### The formation energy, volume per atom and density of crystals of space group P-6m2 from calculation

For 9 crystals of space group P-6m2 I computed the formation energy, volume per atom and density with PBE. The calculations were carried out in the unnamed plane-wave code, and the table summarizes the results.

| crystal | formation energy (eV/atom) | volume per atom (Å³) | density (g/cm³) |
|---|---|---|---|
| La2ScFeO6 | -2.861 | 14.833 | 5.31 |
| ScZnSi | -0.506 | 16.556 | 4.63 |
| Ca3HfAs2C | -0.494 | 24.319 | 4.49 |
| V2Te2S | -0.412 | 22.356 | 5.78 |
| PdPtSnBi | -0.389 | 22.122 | 11.81 |
| Ca3TiBi2C | -0.256 | 26.207 | 5.41 |
| Cu2SeS | -0.034 | 16.104 | 6.14 |
| Mn6SnBi | 0.256 | 14.380 | 9.49 |
| Ni3CuBi2 | 0.291 | 16.497 | 11.03 |

As a rule, though not without exception, a crystal with a higher formation energy also has a higher density here. I find a departure from this tendency in Ca3HfAs2C and La2ScFeO6. The formation energy is -0.494 eV/atom for Ca3HfAs2C and -2.861 eV/atom for La2ScFeO6, so it is higher for Ca3HfAs2C, yet the density of Ca3HfAs2C, 4.49 g/cm³, is lower than the 5.31 g/cm³ of La2ScFeO6. The mean density is 9.44 g/cm³ among the 4 crystals that contain bismuth and 5.27 g/cm³ among those that do not. As is typical for PBE, the calculated volumes are likely to be slightly too large and the densities slightly too small.